For 6 films with (110) faces I computed mean nearest-neighbour distance, work function, density of states near the Fermi level and surface energy at the r2SCAN level in the unnamed code. The table gives the values.

```
crystal        crystal structure    film  mean nearest-neighbour distance (Å)  work function (eV)  DOS within 0.2 eV of the Fermi level (states/eV per atom)  surface energy (J/m²)
ZrSi2(110)                  Fddd   8.8 Å                                2.538               3.843                                                       0.52                   2.04
Mo(110)                      bcc   4.5 Å                                2.546               4.408                                                       0.96                   2.93
V(110)                       bcc   8.4 Å                                2.466               4.899                                                       1.49                   2.62
Sc5As4Se(110)               I4/m  18.1 Å                                2.646               3.760                                                       0.24                   1.22
HfTiSi4(110)                F222   4.3 Å                                2.459               3.605                                                       0.39                   1.92
TiSi2(110)                  Fddd   6.2 Å                                2.388               4.911                                                       0.43                   2.04
```

Of all the crystals, V(110) has the highest density of states near the Fermi level, at 1.49 states/eV per atom, and Sc5As4Se(110) has the lowest, at 0.24 states/eV per atom. The surface energy and the density of states near the Fermi level tend to rise together: a higher surface energy usually comes with a higher density of states near the Fermi level. Mo(110) and V(110) are an exception. Mo(110) has the higher surface energy (2.93 J/m² against 2.62 J/m²). Yet its density of states near the Fermi level is lower, at 0.96 states/eV per atom against 1.49 states/eV per atom.